Point defects in crystals that contain nickel, calculated maximum shift of a host atom and defect formation energy

This record gives calculated maximum shift of a host atom and defect formation energy for 15 point defects in crystals that contain nickel. The calculations were run in UPET with PET-OMat-S.

```
crystal	crystal structure	defect	max. shift of a host atom (Å)	defect formation energy (eV)
NiSi	Pnma	Si-on-Ni antisite, cell of 32 atoms	0.188	3.49
CoNi2Si6	P-3m1	Ni vacancy, cell of 35 atoms	0.147	2.50
Co3NiSi8	R-3m	Co vacancy (site 2 of 2), cell of 35 atoms	0.075	2.29
ScNi2	cubic Laves	Ni vacancy, cell of 23 atoms	0.025	2.10
Be4NiSi	F-43m	Be-on-Ni antisite, cell of 24 atoms	0.016	2.06
FeNi3	Cu3Au type	Ni vacancy, cell of 31 atoms	0.065	1.76
Ni	R-3m	Ni vacancy (site 1 of 2), cell of 26 atoms	0.033	1.47
Ti2Ni	antifluorite	Ti vacancy, cell of 23 atoms	0.235	1.11
CoNiGe2	Pmn2_1	Co vacancy, cell of 31 atoms	0.150	1.03
NiIrSi2	Pmn2_1	H interstitial, cell of 33 atoms	0.171	0.62
CoNiSi2	P2_1	Ni-on-Co antisite, cell of 32 atoms	0.036	0.49
TiNiSn	half-Heusler	Ni interstitial, cell of 25 atoms	0.048	0.21
NiPdSi2	P2_1/m	Pd interstitial, cell of 33 atoms	2.407	0.12
Al4CoNiRu2	R-3m	Ni-on-Co antisite, cell of 32 atoms	0.030	-0.13
La2NiSi3	P-6m2	H interstitial, cell of 25 atoms	0.095	-0.42
```

The maximum shift of a host atom was largest for the Pd interstitial in NiPdSi2 (2.407 Å) and smallest for the Be-on-Ni antisite in Be4NiSi (0.016 Å). Across these crystals, the defect formation energy gave no useful indication of the maximum shift of a host atom. The defects were treated as neutral. Energies were referenced to exchange of atoms with the pure elements.